### Point defects in crystals that contain copper: distance to the site's neighbours and change in volume per atom

This screening covers 11 point defects in crystals that contain copper. For each crystal, the distance to the site's neighbours and change in volume per atom were computed at the MACE-MPA-0 level using MACE.

| crystal | crystal structure | defect | mean distance to neighbours (Å) | change in volume (%) |
|---|---|---|---|---|
| InCuO2 | R-3m | S-doped, cell of 28 atoms | 2.0476 | 3.25 |
| LaCu7O12 | Im-3 | Cd-doped, cell of 40 atoms | 2.2123 | 3.32 |
| CuSi2P3 | P3m1 | Ge-doped, cell of 24 atoms | 2.3438 | 1.37 |
| CoCu4 | C2/m | 8.33% Ni | 2.5427 | -0.72 |
| CuBr | zinc blende | I-doped, cell of 32 atoms | 2.5831 | 1.17 |
| NbCu3Se4 | P-42m | Ta-doped, −3% biaxial strain in the (001) plane, cell of 32 atoms | 2.6633 | -0.03 |
| Cu2SiS3 | Cmc2_1 | Cl-doped, cell of 36 atoms | 2.7418 | 1.67 |
| Al3Cu2Ru | Pmma | Fe-doped, cell of 24 atoms | 2.7434 | -0.19 |
| LuCu5 | F-43m | Pd-doped, cell of 24 atoms | 2.9369 | 0.43 |
| CuAu2Sn3 | R-3c | 12.5% In | 2.9491 | 1.98 |
| Al2Cu | I4/mcm | 6.25% Sb | 3.0485 | 2.97 |

No clear trend links the change in volume per atom to the distance to the site's neighbours here.